SIESTA calculations with PBE+D3 gave the band gap, density and mean nearest-neighbour distance of the 8 crystals that contain gold in the table.

| crystal | structure | band gap (eV) | density (g/cm³) | mean nearest-neighbour distance (Å) |
|---|---|---|---|---|
| LiAuO | I4/mmm | 0.9 | 9.13 | 1.979 |
| AuBr | P4_2/ncm | 1.5 | 8.76 | 2.519 |
| AuBiH2F2 | R3m | 0.0 | 8.21 | 2.152 |
| LuAuH2F2 | R3m | 0.2 | 8.06 | 2.035 |
| CuAuIBr | P3m1 | 0.0 | 7.65 | 2.715 |
| AgAuIBr | P3m1 | 0.2 | 7.59 | 2.830 |
| InAuTeSe | P3m1 | 0.0 | 6.97 | 2.669 |
| LiAuIBr | P3m1 | 0.9 | 6.28 | 2.712 |

AgAuIBr has the largest mean nearest-neighbour distance in the table (2.830 Å), and LiAuO has the smallest mean nearest-neighbour distance (1.979 Å). A larger mean nearest-neighbour distance generally goes with a lower density here, though not in every case. Not every pair fits. Although the mean nearest-neighbour distance of AuBr is larger than that of LuAuH2F2 (2.519 Å, 2.035 Å), its density, 8.76 g/cm³, is higher than the 8.06 g/cm³ of LuAuH2F2.